Values of change in volume per atom, distance to the site's neighbours and substitution energy for sulfur-doped crystals

The table lists the change in volume per atom, distance to the site's neighbours and substitution energy of 11 sulfur-doped crystals, calculated with PBEsol in the unnamed code.

```
crystal,crystal structure,defect,change in volume (%),mean distance to neighbours (Å),substitution energy (eV)
CdSe,rock salt,"S-doped, cell of 54 atoms",-0.4,2.75,-0.112
Li3N,P6/mmm,"S-doped, cell of 32 atoms",6.2,2.29,-1.133
Cu3PSe4,Pmn2_1,"S-doped, cell of 32 atoms",-1.1,2.22,-0.300
Al2In2PN3,Cm,"S-doped, cell of 32 atoms",4.1,2.35,0.219
Cs3Rb3IBr2Cl3,Cmm2,"S-doped, cell of 36 atoms",-0.7,3.81,3.084
CdCuAgSnSe4,I-4,"S-doped, cell of 40 atoms",-0.7,2.44,-0.152
K4Br3Cl,Im-3m,"S-doped, cell of 32 atoms",-0.7,3.33,3.108
Mo3P2C,R32,"S-doped, cell of 24 atoms",2.5,2.43,-1.623
Si3GeC,Cm,"S-doped, cell of 30 atoms",3.8,2.42,-0.575
Cs5RbCl6,P-3m1,"S-doped, cell of 36 atoms",0.3,3.48,3.533
Cs3RbI2Br2,R-3m,"S-doped, cell of 32 atoms",-1.5,3.62,2.885
```

Crystals with a larger distance to the site's neighbours tend to have a higher substitution energy. The trend does not hold for S-doped Mo3P2C relative to S-doped Cu3PSe4: distance to the site's neighbours 2.43 Å against 2.22 Å, substitution energy -1.623 eV against -0.300 eV. The crystal with the larger distance to the site's neighbours thus has the lower substitution energy. No crystal in the table exceeds S-doped Cs3Rb3IBr2Cl3 in distance to the site's neighbours (3.81 Å), and none falls below S-doped Cu3PSe4 (2.22 Å). The defect energies given are for neutral defects, with atoms exchanged with the pure elements.